## Crystals of two elements: density and mean nearest-neighbour distance

For 7 crystals of two elements, the table gives the density and mean nearest-neighbour distance as obtained from r2SCAN calculations carried out with the unnamed code. The mean atomic mass is simply obtained from the formula, whereas the other values come from the calculations.

<table>
<tr><th>crystal</th><th>structure</th><th>density (g/cm³)</th><th>mean nearest-neighbour distance (Å)</th><th>mean atomic mass (u)</th></tr>
<tr><td>SiC3</td><td>P-4m2</td><td>3.329</td><td>1.693</td><td>16.0</td></tr>
<tr><td>Mo2C</td><td>Pbcn</td><td>9.096</td><td>2.097</td><td>68.0</td></tr>
<tr><td>YH3</td><td>Fm-3m</td><td>4.452</td><td>2.233</td><td>23.0</td></tr>
<tr><td>Li2S</td><td>Pn-3m</td><td>1.071</td><td>2.262</td><td>15.3</td></tr>
<tr><td>PdS</td><td>P4_2/m</td><td>6.614</td><td>2.336</td><td>69.2</td></tr>
<tr><td>VIr</td><td>Cmmm</td><td>14.875</td><td>2.485</td><td>121.6</td></tr>
<tr><td>Hf3Si2</td><td>P4/mbm</td><td>10.956</td><td>2.621</td><td>118.3</td></tr>
</table>

As a rule, though not always, a crystal with a higher mean atomic mass also has a larger mean nearest-neighbour distance. The trend does not hold for Mo2C and Li2S. With 68.0 u, Mo2C has the higher mean atomic mass (against 15.3 u for Li2S), but its mean nearest-neighbour distance is smaller: 2.097 Å against 2.262 Å.